We start from 15 crystals that contain yttrium. For each of them the table gives the density, band gap and effective hole mass, calculated at the r2SCAN level with the unnamed plane-wave code.

\begin{tabular}{lrrrr}
\hline
crystal & structure & density (g/cm³) & band gap (eV) & hole mass (mₑ) \\
\hline
LiYO2 & P6\_3/mmc & 3.532 & 3.90 & 1.39 \\
Y2BeAs2Te & P-6m2 & 4.339 & 1.22 & 0.34 \\
YAgS2 & P-42\_1m & 4.942 & 1.63 & 0.67 \\
Y3Sc4N7 & C2/m & 5.035 & 0.45 & 0.37 \\
YCuTe2 & I-42d & 5.103 & 1.34 & 1.96 \\
Y3Sc2AlN6 & C2/m & 5.126 & 0.69 & 0.40 \\
GdY3Sc4O12 & Pm & 5.365 & 4.73 & 1.01 \\
Y3NbO7 & Pnma & 5.380 & 3.49 & 2.95 \\
LaY3Al4O12 & Im-3m & 5.743 & 3.55 & 0.80 \\
YAlGaN3 & P3m1 & 5.871 & 1.40 & 0.59 \\
YCuSeO & P4/nmm & 6.274 & 1.77 & 0.66 \\
YSc2In2N5 & C2/m & 6.338 & 1.80 & 0.68 \\
YNiSb & half-Heusler & 7.052 & 0.40 & 0.23 \\
Y2TaN3O & Immm & 7.296 & 0.58 & 0.30 \\
Y2Bi3SbBr2O8 & I4mm & 7.351 & 1.52 & 1.15 \\
\hline
\end{tabular}

Of the crystals in the table, Y3NbO7 has the largest effective hole mass, 2.95 mₑ, and YNiSb has the smallest, 0.23 mₑ. In most cases, the crystal with the larger effective hole mass also has the larger band gap. Compare YCuTe2 with YSc2In2N5. Although YCuTe2 has the larger effective hole mass of the two (1.96 mₑ against 0.68 mₑ), its band gap of 1.34 eV is smaller than the 1.80 eV of YSc2In2N5. One more exception: the effective hole mass is larger for Y3NbO7 (2.95 mₑ) than for GdY3Sc4O12 (1.01 mₑ), but the band gap of Y3NbO7, 3.49 eV, is smaller than the 4.73 eV found for GdY3Sc4O12. If we take only the 5 crystals that contain nitrogen, we find a mean effective hole mass of 0.47 mₑ, compared with 1.12 mₑ for all others.

Keep in mind that these calculations say nothing about whether every one of these crystals can actually be made. Some are known only from calculations.